**Results for crystals of three elements: formation energy and mean nearest-neighbour distance**

In this experiment the formation energy and mean nearest-neighbour distance of 10 crystals of three elements were computed with LDA, and SIESTA was used for all runs. The table collects the results.

```
crystal	structure	formation energy (eV/atom)	mean nearest-neighbour distance (Å)
Ge2SnSe3	P4/mmm	-0.32	2.8065
TiNbAl6	Cmmm	-0.43	2.6690
Nb6AlP	Pm-3	-0.35	2.5753
MgHgSe2	R3m	-0.75	2.5635
AlIn3As4	Pm	-0.28	2.5365
Cu2SbBr	P3m1	0.03	2.4311
Zr3TiN2	Imma	-1.67	2.1529
Ga2AsN	P3m1	-0.26	2.0844
Ti7NbC4	R3m	-0.71	2.0814
Hf3W2C5	I-4m2	-0.01	2.0605
```

In the formation energy column, the top value is found for Cu2SbBr and the bottom value for Zr3TiN2, 0.03 eV/atom and −1.67 eV/atom respectively. In these data the mean nearest-neighbour distance does not follow the formation energy in any evident way. Averaged over the 3 crystals that contain titanium, the formation energy is −0.94 eV/atom, and over the remaining ones it is −0.28 eV/atom.